**Calculated maximum zone-centre phonon frequency without LO shift, minimum optical phonon frequency, refractive index and density for crystals of space group I-4m2**

The table lists the maximum zone-centre phonon frequency without LO shift, minimum optical phonon frequency, refractive index and density of 6 crystals of space group I-4m2, calculated with r2SCAN+D3(BJ)-ATM in the unnamed code.

| crystal | max. phonon at Γ, no LO shift (cm⁻¹) | min. optical phonon at Γ (cm⁻¹) | long-wavelength refractive index | density (g/cm³) |
|---|---|---|---|---|
| Ti2SiGeO8 | 987 | 130.29 | 2.329 | 4.5 |
| Zr2SiGeO8 | 980 | 118.32 | 2.002 | 5.0 |
| SiGeSn2O8 | 976 | 116.12 | 1.951 | 5.9 |
| TiSiO4 | 815 | 257.17 | 2.141 | 3.9 |
| TiSnO4 | 787 | 106.59 | 2.196 | 5.1 |
| TiGeO4 | 767 | 196.51 | 2.202 | 4.7 |

Density and minimum optical phonon frequency mostly run opposite: a higher density usually comes with a lower minimum optical phonon frequency. One exception is SiGeSn2O8 compared with TiSnO4: a higher density (5.9 g/cm³ against 5.1 g/cm³), but a higher minimum optical phonon frequency (116.12 cm⁻¹ against 106.59 cm⁻¹). With one element replaced by the next in its group, the density goes up each time: TiSiO4 3.9 g/cm³, TiGeO4 4.7 g/cm³, TiSnO4 5.1 g/cm³. SiGeSn2O8 has the highest density in the table, 5.9 g/cm³, and TiSiO4 the lowest density, 3.9 g/cm³.